# Crystals that contain scandium: calculated minimum direct gaps

The minimum direct gaps of 9 crystals that contain scandium were determined by G0W0@PBE calculations in VASP and are presented below. The crystal structures were relaxed beforehand with rev-vdW-DF2. Unlike the other columns, the mean atomic mass is determined by the formula alone and not by the calculations.

```
crystal     structure  minimum direct gap (eV)  mean atomic mass (u)
ScGe2SbTe5       P3m1                    0.580                   106
ScInAsCl          R3m                    2.413                    68
ScGe2SbSe5       P3m1                    0.926                    79
ScGe2BiS5        P3m1                    1.186                    62
Sc2Ge2O5        P-3m1                    1.488                    35
Sc2Ge2S5        P-3m1                    1.256                    44
ScBN2            P3m1                    3.198                    21
ScGe2SbS5        P3m1                    1.013                    52
Sc2Ge2Se5       P-3m1                    1.087                    70
```

The largest minimum direct gap in the table, 3.198 eV, belongs to ScBN2, and the smallest, 0.580 eV, to ScGe2SbTe5. A higher mean atomic mass is, for the most part, accompanied by a smaller minimum direct gap. One departure from the trend concerns ScInAsCl and Sc2Ge2S5: the mean atomic mass of ScInAsCl is higher (68 u versus 44 u), yet its minimum direct gap (2.413 eV) is larger than that of Sc2Ge2S5 (1.256 eV).